Computed longitudinal speed of sound, mean nearest-neighbour distance and Young's modulus of crystals of four elements

This memo reports longitudinal speed of sound, mean nearest-neighbour distance and Young's modulus for 6 crystals of four elements. All values come from SevenNet-0+D3(BJ) calculations in SevenNet.

| crystal | structure | longitudinal speed of sound (km/s) | mean nearest-neighbour distance (Å) | Young's modulus (GPa) |
|---|---|---|---|---|
| Cs2GePbCl6 | Fm-3m | 3.210 | 2.904 | 26 |
| Ba2Hf2S3O3 | Fmmm | 5.478 | 2.419 | 156 |
| La2LuTaO7 | Cmmm | 5.422 | 2.147 | 175 |
| AlIn2AsN2 | Cm | 4.531 | 2.093 | 64 |
| LiTi2BiO6 | P4/mmm | 6.895 | 2.076 | 187 |
| Si4SN4O | Cm | 8.672 | 1.737 | 185 |

The mean nearest-neighbour distance ranges from 1.737 Å for Si4SN4O up to 2.904 Å for Cs2GePbCl6. A larger mean nearest-neighbour distance usually goes with a lower longitudinal speed of sound in this set. One exception is Ba2Hf2S3O3 compared with AlIn2AsN2. Its mean nearest-neighbour distance is larger (2.419 Å against 2.093 Å), while its longitudinal speed of sound is higher (5.478 km/s against 4.531 km/s). AlIn2AsN2 and LiTi2BiO6 have nearly the same mean nearest-neighbour distance, 2.093 Å and 2.076 Å, but clearly different longitudinal speeds of sound, 4.531 km/s and 6.895 km/s.

Whether all of these crystals can be made lies outside what these calculations show, and some of them exist only on paper.